**Crystals that contain lead: minimum optical phonon frequency, density and maximum zone-centre phonon frequency without LO shift**

We calculated the minimum optical phonon frequency, density and maximum zone-centre phonon frequency without LO shift for 10 crystals that contain lead with PBE in Quantum ESPRESSO, and the results are listed below.

```
crystal,structure,min. optical phonon at Γ (cm⁻¹),density (g/cm³),"max. phonon at Γ, no LO shift (cm⁻¹)"
Si9Pb,I-4,97.3,3.5,487
Ca3PbF8,Pm-3m,78.2,4.4,378
TiPbSb2,R3m,23.9,5.6,256
Pb2TeSe,P3m1,29.6,6.3,114
BaPbSO,R3m,33.9,6.5,286
PbClF,P6_3/mmc,23.9,6.6,237
CaMoPb2O6,Fm-3m,-191.1,7.4,806
MgMoPb2O6,I4/m,-64.6,8.1,756
NbAlPb2O6,P4/mmm,-118.5,8.3,686
HfTiPb2O6,Fm-3m,-127.2,9.1,799
```

The density runs from 3.5 g/cm³ for Si9Pb up to 9.1 g/cm³ for HfTiPb2O6. There is a tendency here: a higher minimum optical phonon frequency usually goes along with a lower density. Here is one case that does not fit: the minimum optical phonon frequency is 33.9 cm⁻¹ for BaPbSO and 23.9 cm⁻¹ for TiPbSb2, while the density is 6.5 g/cm³ for BaPbSO and 5.6 g/cm³ for TiPbSb2, so BaPbSO has the higher density of the two. The crystals that contain oxygen, 5 in all, have a mean density of 7.9 g/cm³, while the other crystals have a mean of 5.3 g/cm³. Volumes from PBE tend to be a little larger than measured ones, which makes the densities a little too low. If you spot a negative number among the phonon frequencies below, read it as an imaginary frequency. Imaginary frequencies mean the structure is not stable in the form shown.